Below you'll find the formation energy, mean nearest-neighbour distance and density of 19 crystals that contain indium. Everything was calculated in UPET 0.3.1 at the PET-MAD-S 1.6 level. Just to be clear, the mean atomic mass comes from the formula, not from the calculations.

```
crystal,structure,formation energy (eV/atom),mean nearest-neighbour distance (Å),density (g/cm³),mean atomic mass (u)
Al3GaIn4N8,Cm,-0.68,1.9692,5.78,45.13
ScAlGa2In4N8,C2,-0.62,1.9943,5.96,48.92
GaIn3N4,P6_3mc,-0.24,2.0258,6.78,58.78
Al3InP2N2,Pm,-0.68,2.0331,3.65,35.72
Sc2Ga3InN6,Amm2,-0.78,2.0811,6.47,41.50
AlInTeC,R3m,0.11,2.1916,5.18,70.35
Al3In2As4N,R3m,-0.37,2.3452,4.65,62.43
In2BSb2P,C2/m,0.20,2.3966,6.05,85.82
Ga2InAsP2,Cm,-0.44,2.4054,4.75,65.19
Al2InAs2P,Imm2,-0.56,2.4281,4.07,58.27
Ga3In2As5,R3m,-0.39,2.4894,5.38,81.34
Ca2InN,Cmcm,-0.84,2.5158,3.95,52.25
GaInSbP,Pmm2,-0.26,2.5250,5.16,84.32
Al2In3Sb4As,Cm,-0.27,2.6538,5.12,96.04
In2GeTe4,R-3m,-0.10,2.9051,6.47,116.10
GaIn2Te2Se,Immm,-0.38,2.9346,6.48,105.59
In2Ag7Au5Sn2,I-42m,-0.04,2.9471,12.22,137.94
AlInTe2,R-3m,-0.40,2.9679,5.76,99.25
InTl,R-3m,0.01,3.3821,9.39,159.60
```

Of all the crystals listed, InTl comes out with the largest mean nearest-neighbour distance, 3.3821 Å, while Al3GaIn4N8 has the smallest, 1.9692 Å. There's a general trend here: the higher the mean atomic mass, the larger the mean nearest-neighbour distance, more or less. AlInTeC and Ca2InN don't follow the trend. The mean atomic mass of AlInTeC is 70.35 u, that of Ca2InN 52.25 u, yet AlInTeC has the smaller mean nearest-neighbour distance: 2.1916 Å against 2.5158 Å.